For each of 13 crystals of space group P2 that contain oxygen, the table gives density and volume per atom. Values are results of SevenNet-l3i5 calculations carried out with SevenNet 0.13.0.

```
crystal	density (g/cm³)	volume per atom (Å³)
Li6BiAsO8	4.824	9.757
SiGeSnPbO8	7.016	10.939
HfNbSi2O8	5.692	11.075
HfSi2SnO8	5.915	11.260
Hf2TiRuO8	7.608	11.529
ZrHfSi2O8	5.407	11.616
Hf2GeSnO8	8.041	11.638
YScTa2O8	6.857	12.588
Y2TaNbO8	6.331	12.670
TiSiCO6	2.509	13.529
ZrHfTiNbO8	5.464	13.638
ZrHf2TiO8	6.292	13.726
SiGeSnO6	3.302	17.624
```

Sorting the crystals by density gives no systematic ordering of the volume per atom. Density equals the mean atomic mass divided by the volume per atom. With mass in u and volume in Å³, the quotient multiplied by 1.6605 gives g/cm³. In this table the volume per atom is largest for SiGeSnO6 and smallest for Li6BiAsO8, with values of 17.624 Å³ and 9.757 Å³.